Computed longitudinal speeds of sound for crystals that contain arsenic

Calculations with PET-OMAD-S in UPET provided the longitudinal speeds of sound of the 12 crystals that contain arsenic listed here. The mean atomic mass is not a calculated result but follows directly from the formula.

<table>
<tr><th>crystal</th><th>structure</th><th>longitudinal speed of sound (km/s)</th><th>mean atomic mass (u)</th></tr>
<tr><td>GaIn2AsP2</td><td>Cc</td><td>4.64</td><td>72.7</td></tr>
<tr><td>Al5Ga3As4P4</td><td>Cm</td><td>5.55</td><td>48.0</td></tr>
<tr><td>Al2Ga2Sb3As</td><td>Pm</td><td>4.35</td><td>79.2</td></tr>
<tr><td>Sr3Zn6Sb2As4</td><td>C2/m</td><td>3.99</td><td>79.9</td></tr>
<tr><td>GaIn2Sb2As</td><td>Imm2</td><td>3.63</td><td>103.0</td></tr>
<tr><td>Al6SbAs3P2</td><td>Cm</td><td>5.81</td><td>47.5</td></tr>
<tr><td>Zn2Si2As3P</td><td>C2</td><td>5.54</td><td>55.3</td></tr>
<tr><td>NaSnAs</td><td>P6_3mc</td><td>3.31</td><td>72.2</td></tr>
<tr><td>V6SiAs</td><td>Pm-3</td><td>6.84</td><td>51.1</td></tr>
<tr><td>Ga6Sb2AsP3</td><td>C2</td><td>4.78</td><td>69.1</td></tr>
<tr><td>SrAs2O6</td><td>P-31m</td><td>6.27</td><td>37.1</td></tr>
<tr><td>Al3AsN2</td><td>I-4m2</td><td>7.48</td><td>30.6</td></tr>
</table>

Of the crystals listed, Al3AsN2 has the highest longitudinal speed of sound (7.48 km/s) and NaSnAs the lowest (3.31 km/s). The longitudinal speed of sound and the mean atomic mass tend to run in opposite directions: a higher longitudinal speed of sound usually comes with a lower mean atomic mass. Al2Ga2Sb3As does not follow this tendency: its longitudinal speed of sound is higher than that of NaSnAs (4.35 km/s compared with 3.31 km/s), yet its mean atomic mass is higher (79.2 u compared with 72.2 u). The comparison of V6SiAs with Al6SbAs3P2 likewise departs from the trend: with a higher longitudinal speed of sound of 6.84 km/s against 5.81 km/s, V6SiAs still has a higher mean atomic mass, 51.1 u compared with 47.5 u.